Here we turn to 9 crystals of space group P2/m that contain nitrogen. Their lattice parameter a and lattice parameter b, as listed in the table, come from calculations with PET-MAD-S 1.6 performed in UPET 0.3.1.

```
crystal    a (Å)   b (Å)
HfTiNb2N4   5.37  3.0933
Hf3Ti3CN5   5.41  3.1288
Hf3Nb3CN5   5.55  3.1694
YScAl2N4    5.35  3.1137
Ta2WMoCN    5.28  3.0337
Sc2AlInN4   5.37  3.1502
HfTiMo2N4   5.02  2.9511
YScGaInN4   5.68  3.2139
ZrTi2NbN4   5.33  3.0817
```

The table shows a general tendency for the lattice parameter b to rise with the lattice parameter a, even if individual crystals depart from it. A comparison of HfTiNb2N4 with YScAl2N4 runs the other way. With 5.37 Å against 5.35 Å, the lattice parameter a of HfTiNb2N4 is larger, while its lattice parameter b, 3.0933 Å against 3.1137 Å, is smaller.

Not all of these crystals need exist outside of calculation. Results of this kind leave open whether they can be made.